**Calculated lattice parameter a and c-axis Drude plasma energy for crystals of space group I4/mmm that contain carbon**

The table lists lattice parameter a and c-axis Drude plasma energy for 6 crystals of space group I4/mmm that contain carbon, calculated with PBEsol in the unnamed plane-wave code. The mean atomic mass depends only on the formula of a crystal and is therefore not part of the calculated results.

| crystal | a (Å) | c-axis Drude plasma energy (eV) | mean atomic mass (u) |
|---|---|---|---|
| HfNb2CN2 | 3.1530 | 8.0 | 67.39 |
| YC2 | 3.6245 | 7.9 | 37.64 |
| ZrNb2CN2 | 3.1705 | 4.9 | 52.84 |
| Ti2NbCN2 | 3.0459 | 4.3 | 38.11 |
| LaRh2B2C | 3.8502 | 3.7 | 63.06 |
| TiNb2CN2 | 3.0748 | 3.2 | 45.62 |

Knowing the c-axis Drude plasma energy of a crystal in this set says little about its mean atomic mass.